### Results for crystals of three elements: volume per atom, formation energy and density

The values in the table come from PBE calculations in VASP 6.6.1 and give the volume per atom, formation energy and density of 9 crystals of three elements. We take the mean atomic mass directly from the formula rather than from the calculations.

```
crystal          structure  volume per atom (Å³)  formation energy (eV/atom)  density (g/cm³)  mean atomic mass (u)
HgPb2Se3              Immm                  28.2                       −0.37              8.4                141.98
BaYAs               I4/mmm                  29.2                       −0.66              5.7                100.39
CsTlCl3   cubic perovskite                  35.0                       −1.32              4.2                 88.73
Zr3TaC4               R-3m                  12.5                       −0.88              8.3                 62.83
Si3PbC                C2/m                  19.0                        0.35              5.3                 60.69
Mo2AlC            P6_3/mmc                  13.4                       −0.21              7.2                 57.72
AlIn4N5                R3m                  15.0                       −0.12              6.2                 55.63
TiCrN                 Cmmm                  11.0                       −0.87              5.7                 37.96
Sc5InN6                R32                  13.8                       −1.46              4.2                 35.30
```

On the whole, the mean atomic mass rises with the volume per atom, with some exceptions. An exception is AlIn4N5: its volume per atom of 15.0 Å³ is larger than that of Zr3TaC4 (12.5 Å³), while its mean atomic mass of 55.63 u is lower than that of Zr3TaC4 (62.83 u). Splitting the table, we find a mean volume per atom of 13.3 Å³ for the 3 crystals that contain nitrogen and of 22.9 Å³ for the rest.